Here are 14 crystals of space group Imm2, each with its volume per atom, formation energy and minimum direct gap. The numbers come from calculations with r2SCAN, run in GPAW.

| crystal | volume per atom (Å³) | formation energy (eV/atom) | minimum direct gap (eV) |
|---|---|---|---|
| Zn2Hg3Te4Se | 31.34 | -0.3683 | 0.249 |
| NaLaZr2O6 | 13.47 | -3.4681 | 4.387 |
| Ga3In2Sb5 | 31.06 | -0.2358 | 0.172 |
| ZrSi2Ge2C | 19.40 | 0.0476 | 0.481 |
| ScAlInN3 | 10.85 | -1.0310 | 2.586 |
| In2B3N5 | 8.95 | -0.3103 | 1.805 |
| B3AsN2 | 8.22 | -0.2761 | 0.348 |
| Al2BAsP2 | 18.13 | -0.4526 | 1.730 |
| Zn5Te4Se | 27.05 | -0.6186 | 1.637 |
| In2B3As5 | 18.68 | 0.0483 | 0.479 |
| Al3AsP2 | 21.33 | -0.7118 | 1.946 |
| AlGa4Sb5 | 28.84 | -0.2511 | 0.708 |
| CsRbPdIBr5 | 34.88 | -1.2568 | 0.537 |
| Si2GeSnO8 | 9.27 | -2.2283 | 3.513 |

- Look down the table, and a pattern appears. A higher formation energy generally goes with a smaller minimum direct gap.
- Compare In2B3N5 with CsRbPdIBr5. The formation energy is -0.3103 eV/atom for In2B3N5 and -1.2568 eV/atom for CsRbPdIBr5. The minimum direct gap is 1.805 eV for In2B3N5 and 0.537 eV for CsRbPdIBr5. So In2B3N5 has the higher formation energy but the larger minimum direct gap.
- NaLaZr2O6 has the largest minimum direct gap in the table. The smallest belongs to Ga3In2Sb5.